The table lists 13 crystals of four elements with their density, volume per atom and formation energy. All values come from r2SCAN calculations run in the unnamed code.

```
crystal              density (g/cm³)  volume per atom (Å³)  formation energy (eV/atom)
ZrTi2NbN4 (P4/mmm)              6.61                10.554                      -1.695
YIn2Cu3O6 (C2/m)                5.88                14.237                      -1.731
Al8NiCuW2 (P4/mmm)              5.61                17.420                      -0.190
K2Ge2Pb2O7 (P-3)                5.43                17.648                      -1.765
Al2Ga4P5N (C2)                  3.77                18.404                      -0.578
Hf2Si4Ge5C (P3m1)               6.16                18.964                       0.358
SrLaPd4Ge4 (Pmmn)               7.95                19.697                      -0.805
Sc2In2As3N (I4/mmm)             5.86                19.788                      -0.678
Al2In2SbP3 (Amm2)               4.12                25.090                      -0.411
GeSn2TeSe3 (P1)                 5.73                27.910                      -0.251
Th2BiPTe2 (P-4m2)               9.17                28.946                      -1.156
TiMo2SnTe8 (C2/m)               6.50                29.353                      -0.266
MgZnCd2Te4 (Pm)                 5.17                33.145                      -0.675
```

Th2BiPTe2 has the highest density here, 9.17 g/cm³. Al2Ga4P5N has the lowest, 3.77 g/cm³. Put the formation energy next to the density. No clear pattern shows up in this set. Look at the 3 crystals that contain aluminium. On average their density is 4.50 g/cm³. For the rest it is 6.45 g/cm³. A word of caution. Some of these crystals exist only on paper. Calculations of this kind cannot tell whether they can be made.